## Crystals that contain cadmium: band gap, mean nearest-neighbour distance and density

For 10 crystals that contain cadmium, the band gap, mean nearest-neighbour distance and density were calculated with optB88-vdW using CP2K and are given below.

| crystal | structure | band gap (eV) | mean nearest-neighbour distance (Å) | density (g/cm³) |
|---|---|---|---|---|
| Y2CdS4 | spinel | 1.111 | 2.64 | 3.9 |
| CdGeS2 | I4/mcm | 0.000 | 2.48 | 3.9 |
| CdCl2 | R-3m | 3.210 | 2.67 | 4.0 |
| CdSnS2 | P4/mmm | 0.000 | 2.86 | 5.2 |
| Cd4TeSe3 | P-43m | 0.314 | 2.72 | 5.4 |
| Ca3Tl2Cd | P-3m1 | 0.000 | 3.33 | 6.1 |
| CdPbS2 | P4/mmm | 0.000 | 2.90 | 6.5 |
| Cd3PbSe4 | Pm-3m | 0.000 | 2.95 | 6.9 |
| CdPbSe2 | P4/mmm | 0.000 | 3.02 | 7.2 |
| CdPtTeSe | P4/mmm | 0.000 | 2.84 | 9.2 |

CdSnS2 and CdPtTeSe are nearly alike in mean nearest-neighbour distance (2.86 Å and 2.84 Å) yet differ clearly in density (5.2 g/cm³ and 9.2 g/cm³). A larger mean nearest-neighbour distance is in general accompanied by a higher density. An exception is formed by Ca3Tl2Cd and CdPtTeSe: Ca3Tl2Cd has the larger mean nearest-neighbour distance (3.33 Å against 2.84 Å), yet its density is lower (6.1 g/cm³ against 9.2 g/cm³). The mean density is 7.2 g/cm³ among the 4 crystals that contain selenium and 4.9 g/cm³ among the others.